## Survey of crystals of space group P-31m: lattice parameter c and Poisson's ratio

The table lists the lattice parameter c and Poisson's ratio of 9 crystals of space group P-31m, all calculated with PBE in VASP.

```
crystal  c (Å)  Poisson's ratio
Li2SnF6  4.629           0.2472
CaAs2O6  5.156           0.2692
SrAs2O6  5.505           0.2762
PbAs2O6  5.561           0.2917
MnAs2O6  4.737           0.2985
PbSb2O6  5.471           0.2985
CdAs2O6  4.985           0.3029
BaNb2O6  5.750           0.3278
Hg2SnF6  4.981           0.3884
```

In this table, the lattice parameter c and the Poisson's ratio show no clear relation. Of all entries, Hg2SnF6 shows the highest Poisson's ratio and Li2SnF6 the lowest Poisson's ratio.